## Crystals of space group Pmmm: density and volume per atom

For 12 crystals of space group Pmmm, the table gives the density and volume per atom obtained from PET-OMat-S calculations in UPET. The mean atomic mass is not a calculated result but follows from the formula.

```
crystal      density (g/cm³)  mean atomic mass (u)  volume per atom (Å³)
Ti2TaNbO8              5.995                  41.5                  11.5
Mg2Co3Ni3C2            6.512                  42.6                  10.9
Ti3MoSi4               4.989                  44.0                  14.6
Ti2TaIrO8              7.394                  49.7                  11.2
NbCoSi2                6.455                  52.0                  13.4
YScIn2N4               6.617                  52.4                  13.2
Fe4Co2AgAu            10.118                  80.8                  13.3
TiTaCu2               10.060                  89.0                  14.7
TaCoAgRu              12.726                 112.2                  14.6
Pd3Pt3Si2             13.553                 120.1                  14.7
Ta3Nb5                11.429                 125.9                  18.3
PtIrWMo               18.181                 166.8                  15.2
```

- Crystals with a higher mean atomic mass mostly have a higher density as well.
- The tendency does not hold for Ti3MoSi4 and Ti2TaNbO8. Of the two, Ti3MoSi4 has the higher mean atomic mass (44.0 u against 41.5 u), while its density is lower: 4.989 g/cm³ against 5.995 g/cm³.
- In spite of the heavier atoms of Ti3MoSi4, each one takes up 14.6 Å³ against 11.5 Å³ in Ti2TaNbO8, and this makes Ti3MoSi4 the less dense crystal.
- On average, the density is 7.110 g/cm³ for the 4 crystals that contain titanium and 10.699 g/cm³ for the rest.